## Computed lattice parameter c, mean nearest-neighbour distance, density and density of states near the Fermi level for a set of crystals of space group Cmmm

The table below lists the lattice parameter c, mean nearest-neighbour distance, density and density of states near the Fermi level of 6 crystals of space group Cmmm, all calculated with r2SCAN+D3(BJ)+SOC in the unnamed code.

```
crystal   c (Å)  mean nearest-neighbour distance (Å)  density (g/cm³)  DOS within 0.2 eV of the Fermi level (states/eV per atom)
Al7Ir    5.5831                                 2.73             5.35                                                      0.313
Al7Ru    5.5310                                 2.72             4.08                                                      0.448
Al7Cu    5.5123                                 2.73             3.48                                                      0.316
NbMo     4.4818                                 2.75             9.55                                                      0.581
TaMo     4.4254                                 2.73            13.97                                                      0.673
Al7Ag    5.5975                                 2.78             3.87                                                      0.302
```

The lattice parameter c is largest for Al7Ag (5.5975 Å) and smallest for TaMo (4.4254 Å). The lattice parameter c and the density of states near the Fermi level broadly run against each other: where the lattice parameter c is larger, the density of states near the Fermi level is usually lower. The tendency breaks down for Al7Ru and Al7Cu: Al7Ru has the larger lattice parameter c of the two (5.5310 Å against 5.5123 Å), yet its density of states near the Fermi level (0.448 states/eV per atom) is higher than that of Al7Cu (0.316 states/eV per atom).